Each of the 18 sheets that contain tellurium in the table was calculated with rev-vdW-DF2 in Quantum ESPRESSO, and the table gives the resulting energy above the bulk and density of states near the Fermi level.

| crystal | form | energy above the bulk (J/m²) | DOS within 0.2 eV of the Fermi level (states/eV per atom) |
|---|---|---|---|
| NbTeSe | 4 layers | 0.43 | 1.026 |
| Ta2Te | single layer | 0.51 | 0.756 |
| TiMoTe4 | single layer | 0.41 | 0.662 |
| GeSnPbTe4 | single layer | 0.44 | 0.579 |
| PdPtTeS | 2 layers | 0.65 | 0.557 |
| TiPbTe3 | single layer | 0.36 | 0.551 |
| FeCoTeSe | single layer | 0.42 | 0.533 |
| SnPbTeSe2 | single layer | 0.42 | 0.443 |
| ZnSiTe3 | single layer | 0.40 | 0.404 |
| CdSiTe2Se | 2 layers | 0.34 | 0.394 |
| GeTe3S | single layer | 0.36 | 0.299 |
| Ga2TeSe2 | 3 layers | 0.30 | 0.296 |
| GaGeSbTe4 | 2 layers | 0.42 | 0.294 |
| ZrPtTe2S2 | 2 layers | 0.41 | 0.269 |
| GaGeBiTe4 | 2 layers | 0.40 | 0.262 |
| HfPtTe2S2 | 2 layers | 0.39 | 0.258 |
| HfTeSe | 5 layers | 0.36 | 0.218 |
| HfSnTe2Se2 | single layer | 0.29 | 0.207 |

Among these crystals, PdPtTeS has the highest energy above the bulk, 0.65 J/m², and HfSnTe2Se2 has the lowest, 0.29 J/m². In most pairs of crystals, the one with the higher energy above the bulk also has the higher density of states near the Fermi level. The comparison of GaGeSbTe4 with TiPbTe3 runs against the tendency: the energy above the bulk of GaGeSbTe4 is higher (0.42 J/m² against 0.36 J/m²), whereas its density of states near the Fermi level is lower (0.294 states/eV per atom against 0.551 states/eV per atom). Separating the table into crystals that contain platinum and those that do not gives mean energies above the bulk of 0.48 J/m² for the 3 in the first group and 0.39 J/m² for the rest.